Computed defect formation energy and maximum shift of a host atom for point defects in crystals that contain tin

Each row holds one of 11 point defects in crystals that contain tin, together with its defect formation energy and maximum shift of a host atom. The values come from PET-OMat-S+D3(BJ) calculations run in UPET.

```
crystal	crystal structure	defect	defect formation energy (eV)	max. shift of a host atom (Å)
SiGeSnN4	P2_1/m	Ge vacancy, cell of 27 atoms	9.07	0.191
NaSnSb	P6_3mc	Sn-on-Na antisite, cell of 24 atoms	1.34	0.140
PtSnS4	P-3m1	Sn vacancy, cell of 23 atoms	3.63	1.052
Sn3Se4S2	P3m1	Sn vacancy (site 3 of 3), cell of 35 atoms	3.10	1.550
HfZn2SnO6	R3	Hf vacancy, cell of 39 atoms	16.11	0.484
Si3SnC4	P3m1	Sn vacancy, −1.5% biaxial strain in the (0001) plane, cell of 31 atoms	3.75	0.191
TiSnSeS3	P3m1	Se-on-S antisite (site 1 of 6), cell of 36 atoms	0.42	0.061
Sn2SeS3	P3m1	Se vacancy, cell of 23 atoms	1.44	0.602
ZrSn2Se2S4	P3m1	Sn interstitial, cell of 37 atoms	0.38	0.352
Si5SnC6	P3m1	C vacancy (site 4 of 6), cell of 47 atoms	3.35	0.079
SnS2	CdI2 type	S vacancy, −1.2% biaxial strain in the (0001) plane, cell of 26 atoms	2.04	0.761
```

In this table, defect formation energy and maximum shift of a host atom show no clear relation. A mean maximum shift of a host atom of 0.730 Å is found for the 6 crystals that contain sulfur, and one of 0.217 Å for all others. Each defect is neutral, with its energy given for atoms exchanged with the pure elements.